### Computed ionisation energy, electron affinity and minimum direct gap of films with (100) faces

The table below lists ionisation energy, electron affinity and minimum direct gap for 13 films with (100) faces. All values were calculated with revPBE in SIESTA. Geometry relaxation was done with a different method, PBEsol, before these calculations.

```
crystal         crystal structure    film  ionisation energy (eV)  electron affinity (eV)  minimum direct gap (eV)
Mg2SiSnN4(100)                I-4  11.8 Å                   4.851                    4.65                      0.2
Ga2O3(100)                   C2/m  11.9 Å                   6.859                    4.54                      2.3
MgGeO3(100)                  C2/m   6.2 Å                   7.630                    3.89                      3.8
In5Bi2P3(100)               I-4m2   8.8 Å                   4.067                    3.79                      0.3
ZrO2(100)                  P2_1/c   5.1 Å                   6.996                    3.59                      3.5
ZrTiO4(100)                  C2/m  10.1 Å                   5.518                    3.54                      2.1
HfSiO4(100)                P4/nbm   7.5 Å                   7.292                    3.21                      4.1
BaScIO2(100)                 Cmcm   6.0 Å                   5.588                    3.04                      2.7
TiWO4(100)                   Imm2   8.0 Å                   3.140                    2.94                      0.4
NaLiAsPN4(100)                I-4   9.9 Å                   4.200                    2.91                      1.3
Sr2HfSnO6(100)               I4/m  11.4 Å                   5.607                    2.81                      2.8
Mg2CdO3(100)                 C2/m   6.6 Å                   4.410                    2.61                      2.1
HfO2(100)                P4_2/nmc   5.3 Å                   4.314                    1.56                      2.8
```

- The trend is positive. Crystals whose minimum direct gap is larger usually show a higher ionisation energy.
- NaLiAsPN4(100) and Mg2SiSnN4(100) go against this. NaLiAsPN4(100) has the larger minimum direct gap (1.3 eV against 0.2 eV), yet its ionisation energy is lower: 4.200 eV against 4.851 eV.
- The same kind of exception occurs for HfO2(100) and ZrTiO4(100). HfO2(100) has the larger minimum direct gap, 2.8 eV compared with 2.1 eV. Its ionisation energy, however, is lower, 4.314 eV compared with 5.518 eV.
- MgGeO3(100) has the highest ionisation energy in the table, at 7.630 eV. TiWO4(100) has the lowest, at 3.140 eV.
- Mean ionisation energy: 5.735 eV for the 10 crystals that contain oxygen, 4.373 eV for the rest.